What follows is a table of 10 copper-doped crystals that contain oxygen with their maximum atomic spin moment, maximum gap near the Fermi level, change in volume per atom and substitution energy. None of the values is measured. All were calculated at the PBE level using VASP.

\begin{tabular}{lrrrrrr}
\hline
crystal & crystal structure & defect & max. spin moment of an atom (μB) & max. gap near the Fermi level (eV) & change in volume (\%) & substitution energy (eV) \\
\hline
ZnBeO2 & P3m1 & Cu-doped, cell of 36 atoms & 0.6 & 1.519 & 2.87 & 4.4 \\
MgZnO2 & R-3m & Cu-doped, −1.6\% biaxial strain in the (0001) plane, cell of 28 atoms & 0.6 & 1.112 & 0.30 & 5.0 \\
ZrHf2TiO8 & I-4 & Cu-doped, cell of 48 atoms & 1.0 & 2.553 & 0.12 & 10.2 \\
Mg2Zn3O5 & R-3m & Cu-doped, cell of 40 atoms & 0.6 & 0.328 & -0.02 & 2.0 \\
Zn2Al3GaO8 & R-3m & Cu-doped, cell of 28 atoms & 0.6 & 2.315 & -0.05 & 2.6 \\
Mg5ZnO6 & P2/m & Cu-doped, cell of 48 atoms & 0.6 & 2.153 & -0.10 & 2.1 \\
Mg3ZnO4 & C2/m & Cu-doped, cell of 32 atoms & 0.6 & 1.887 & -0.10 & 2.1 \\
Mg2ZnO3 & C2/c & Cu-doped, cell of 36 atoms & 0.6 & 1.349 & -0.11 & 2.0 \\
AlInCdO4 & Imma & Cu-doped, cell of 28 atoms & 0.6 & 0.651 & -1.32 & 1.9 \\
HfAl2CdO6 & P-3m1 & Cu-doped, cell of 40 atoms & 0.6 & 0.567 & -1.80 & 2.0 \\
\hline
\end{tabular}

On the whole, crystals with a larger change in volume per atom also have a higher substitution energy, though the pattern is not without exceptions. The tendency does not always hold. For Cu-doped Mg2Zn3O5 the change in volume per atom is -0.02 %, for Cu-doped Mg5ZnO6 it is -0.10 %. The substitution energy of Cu-doped Mg2Zn3O5 is 2.0 eV, which is lower than the 2.1 eV of Cu-doped Mg5ZnO6.

We see the same kind of departure with Cu-doped ZnBeO2 and Cu-doped ZrHf2TiO8. Here the change in volume per atom is larger for Cu-doped ZnBeO2 (2.87 %) than for Cu-doped ZrHf2TiO8 (0.12 %), and still the substitution energy of Cu-doped ZnBeO2 is lower, at 4.4 eV as opposed to 10.2 eV for Cu-doped ZrHf2TiO8. The highest substitution energy in the table belongs to Cu-doped ZrHf2TiO8, at 10.2 eV, and the lowest to Cu-doped AlInCdO4, at 1.9 eV. All defects here are neutral. Their energies are given for atoms exchanged with the pure elements.